# Computed maximum gap near the Fermi level, change in volume per atom and distance to the site's neighbours of selected sulfur-doped crystals

The following entries cover 7 sulfur-doped crystals. Their maximum gap near the Fermi level, change in volume per atom and distance to the site's neighbours are calculated values, obtained with r2SCAN in VASP.

```
crystal,crystal structure,defect,max. gap near the Fermi level (eV),change in volume (%),mean distance to neighbours (Å)
Si2GeN4,Imma,"S-doped, cell of 28 atoms",1.52,5.254,2.212
Ca6PtO8,Fm-3m,"S-doped, cell of 60 atoms",2.18,2.516,2.539
K2Mg2SbAs,C2/c,"S-doped, cell of 24 atoms",1.62,1.244,2.623
MgCdTe2,P3m1,"S-doped, cell of 36 atoms",1.53,-1.881,2.574
CaWO4,I4_1/a,"S-doped, cell of 24 atoms",3.16,5.816,2.199
Pb6Te5Se,P2/m,"S-doped, cell of 24 atoms",0.92,-0.644,3.154
GaAlAs2,Cm,"S-doped, cell of 32 atoms",1.44,-0.012,2.467
```

In this table the largest change in volume per atom belongs to S-doped CaWO4 (5.816 %) and the smallest to S-doped MgCdTe2 (−1.881 %). The change in volume per atom and the distance to the site's neighbours broadly move in opposite directions: where the former is larger, the latter is usually smaller. One exception is S-doped Ca6PtO8: its change in volume per atom of 2.516 % is larger than the −0.012 % of S-doped GaAlAs2, but its distance to the site's neighbours, 2.539 Å, is larger than that of S-doped GaAlAs2, 2.467 Å.